## Computed Poisson's ratio and elastic constant C11 for crystals that contain silicon

The table below gives the Poisson's ratio and elastic constant C11 of 7 crystals that contain silicon, all calculated with PET-OMat-S in UPET.

| crystal | Poisson's ratio | C11 (GPa) |
|---|---|---|
| VNiSi (half-Heusler) | 0.30 | 237.77 |
| HfPtSi (half-Heusler) | 0.32 | 260.57 |
| CaSi2 (P4_332) | 0.40 | 72.79 |
| TaSiC2 (P6_3mc) | 0.31 | 342.35 |
| TiMoSi (P-62m) | 0.30 | 312.33 |
| Si7Ge3 (I-4m2) | 0.21 | 162.07 |
| Li6Si2B (P-62m) | 0.29 | 106.63 |

Of all the crystals here, CaSi2 has the highest Poisson's ratio (0.40) and Si7Ge3 the lowest (0.21). Comparing elastic constant C11 with Poisson's ratio across these crystals, I find no recognisable pattern.